For this exercise I calculated the formation energy, density and volume per atom of 8 crystals of two elements with r2SCAN, running the unnamed code, and collected the results in the table below. Unlike the other columns, the mean atomic mass needs no calculation beyond the formula.

| crystal | structure | formation energy (eV/atom) | density (g/cm³) | mean atomic mass (u) | volume per atom (Å³) |
|---|---|---|---|---|---|
| Ca2C | antifluorite | 0.188 | 2.5 | 30.72 | 20.413 |
| BP | zinc blende | -0.485 | 3.0 | 20.89 | 11.670 |
| ZrO2 | Pca2_1 | -3.731 | 6.0 | 41.07 | 11.392 |
| Zr3Si | P4_2/n | -0.608 | 6.1 | 75.44 | 20.683 |
| LaZn | CsCl type | -0.326 | 6.4 | 102.14 | 26.435 |
| Cr3Ge | P6_3/mmc | 0.246 | 7.9 | 57.15 | 12.051 |
| IrMo7 | Pm-3 | -0.016 | 11.5 | 107.98 | 15.562 |
| HfPd3 | Cu3Au type | -0.874 | 13.1 | 124.44 | 15.774 |

- Of all entries, HfPd3 has the highest density, at 13.1 g/cm³, and Ca2C the lowest, at 2.5 g/cm³.
- As a rule, where the density is higher, the mean atomic mass is higher too.
- Compare BP with Ca2C: with density values of 3.0 g/cm³ and 2.5 g/cm³, the density of BP is higher. Its mean atomic mass, however, is lower, at 20.89 u against 30.72 u.
- Why is Ca2C less dense than BP when its atoms are heavier? Each atom takes up more space, 20.413 Å³ against 11.670 Å³. Density is mean atomic mass over volume per atom, so the larger volume outweighs the extra mass.